### Crystals of space group P-6m2: transverse speed of sound and elastic constant C33

For 11 crystals of space group P-6m2, transverse speed of sound and elastic constant C33 were computed at the PET-OMat-S level using UPET and are summarized in the table.

```
crystal,transverse speed of sound (km/s),C33 (GPa)
Li6CS,3.1,99
Hf7V,1.9,203
LaLuO3,2.3,313
Co3SiGe,2.8,325
Co6NiPt,2.9,330
Ti6CrAlC4,4.8,333
Hf2W3N5,3.1,587
Ta2CrCN2,3.7,684
TaCrN2,3.9,718
HfCrN2,3.8,720
NbMo3N4,4.9,742
```

NbMo3N4 has the highest transverse speed of sound in the table (4.9 km/s), and Hf7V has the lowest transverse speed of sound (1.9 km/s). The data show a general trend of transverse speed of sound rising with elastic constant C33.

Co3SiGe deviates from this trend: its elastic constant C33 (325 GPa) exceeds that of Li6CS (99 GPa), yet its transverse speed of sound (2.8 km/s) is lower than that of Li6CS (3.1 km/s). A second exception is Ta2CrCN2 against Ti6CrAlC4: the elastic constant C33 of Ta2CrCN2 is higher (684 GPa against 333 GPa), yet its transverse speed of sound is lower (3.7 km/s against 4.8 km/s). The transverse speed of sound averages 4.0 km/s over the 4 entries that contain chromium and 3.0 km/s over all other entries.